Crystals of space group Cm: bulk modulus and Debye temperature

This data set lists the bulk modulus and Debye temperature of 10 crystals of space group Cm, all calculated with PBEsol in the unnamed code.

| crystal | bulk modulus (GPa) | elastic Debye temperature (K) |
|---|---|---|
| AlGaInSb3 | 49.3 | 239.2 |
| GaIn2AsP2 | 67.4 | 304.7 |
| AlIn2AsP2 | 68.8 | 316.8 |
| In2BAsP2 | 79.9 | 348.1 |
| Li3AlGa2O6 | 87.8 | 503.2 |
| Li3Al2GaO6 | 88.0 | 559.6 |
| ZnCdO2 | 123.1 | 284.9 |
| ThZrTiO6 | 149.0 | 427.6 |
| SiGe2Sn3N8 | 203.5 | 628.1 |
| Si2GeSn3N8 | 215.5 | 644.5 |

Looking at the Debye temperature and the bulk modulus side by side, the two tend to rise together. In2BAsP2 and ZnCdO2 go against this tendency. The Debye temperature of In2BAsP2 (348.1 K) is higher than that of ZnCdO2 (284.9 K), yet its bulk modulus (79.9 GPa) is lower than the bulk modulus of ZnCdO2 (123.1 GPa). Si2GeSn3N8 has the highest bulk modulus in this set, 215.5 GPa, while AlGaInSb3 has the lowest, 49.3 GPa. Averaged over the 4 crystals that contain indium, the bulk modulus is 66.3 GPa. For the remaining crystals the mean is 144.5 GPa.